### Calculated distance to the site's neighbours and change in volume per atom of bismuth-doped crystals

The table below gives the distance to the site's neighbours and change in volume per atom of 9 bismuth-doped crystals, all calculated with PBEsol in VASP.

| crystal | crystal structure | defect | mean distance to neighbours (Å) | change in volume (%) |
|---|---|---|---|---|
| Zr3HfO8 | Pmm2 | Bi-doped, cell of 24 atoms | 2.1952 | 3.06 |
| CdS | wurtzite | Bi-doped, cell of 36 atoms | 2.7977 | 2.21 |
| CoSi | R3 | Bi-doped, +1.6% biaxial strain in the (111) plane, cell of 32 atoms | 2.6667 | 2.69 |
| TaSiC2 | P3m1 | Bi-doped, cell of 36 atoms | 2.3454 | 3.30 |
| Si9Ge | I-4 | Bi-doped, cell of 40 atoms | 2.6523 | 1.36 |
| Si2GeSn | P3m1 | Bi-doped, cell of 36 atoms | 2.7710 | 1.75 |
| Pb2TeS | R-3m | Bi-doped, cell of 28 atoms | 3.1883 | -0.09 |
| HgS | P6_3mc | Bi-doped, +0.75% biaxial strain in the (0001) plane, cell of 32 atoms | 2.7823 | 2.09 |
| As3P | R-3m | Bi-doped, cell of 32 atoms | 2.7530 | 2.89 |

On the whole, crystals with a larger distance to the site's neighbours have a smaller change in volume per atom, though not without exceptions. Take Bi-doped CdS and Bi-doped Si9Ge, which do not fit: the distance to the site's neighbours of Bi-doped CdS is larger (2.7977 Å, against 2.6523 Å for Bi-doped Si9Ge), whilst its change in volume per atom is larger (2.21 %, against 1.36 %). Of all the crystals here, Bi-doped TaSiC2 has the largest change in volume per atom (3.30 %) and Bi-doped Pb2TeS the smallest (-0.09 %).